This table holds ionisation energy and band gap of 14 films with (100) faces, each computed with PBE using Quantum ESPRESSO 7.5.

```
crystal           crystal structure             film  ionisation energy (eV)  band gap (eV)
TeO3(100)                      Pnma            5.3 Å                   8.268           0.69
SiGe2(100)                     C2/m  6.0 Å, H-capped                   4.621           1.47
GeSnO4(100)                 P-42_1m            7.0 Å                   7.967           1.66
CaLaAlO4(100)                  I4mm            3.7 Å                   4.644           3.04
BeO(100)                   P4_2/mnm            9.3 Å                   6.872           5.67
MgO(100)                   P4_2/mnm            5.6 Å                   5.741           3.83
SnO2(100)                  P4_2/nmc            7.2 Å                   6.729           0.38
NaTaO3(100)                    Cmcm            3.6 Å                   6.496           2.85
Ge4Se5S3(100)                    C2           15.3 Å                   5.746           1.40
HfTiO4(100)                    P2_1            4.9 Å                   7.355           2.75
HfO2(100)                  P4_2/nmc           14.4 Å                   5.732           3.81
MgZn4Te4Se(100)                Imm2            8.7 Å                   5.370           1.64
Al2GaIn2Sb5(100)               Imm2            6.8 Å                   4.762           0.28
LaLuO3(100)                    Pnma            9.0 Å                   5.338           3.15
```

In this set, the band gap does not follow the ionisation energy in any clear way. MgO(100) and Ge4Se5S3(100) have nearly the same ionisation energy (5.741 eV and 5.746 eV), but their band gap differs clearly: 3.83 eV against 1.40 eV. The mean ionisation energy is 6.514 eV among the 10 crystals that contain oxygen and 5.125 eV among the rest.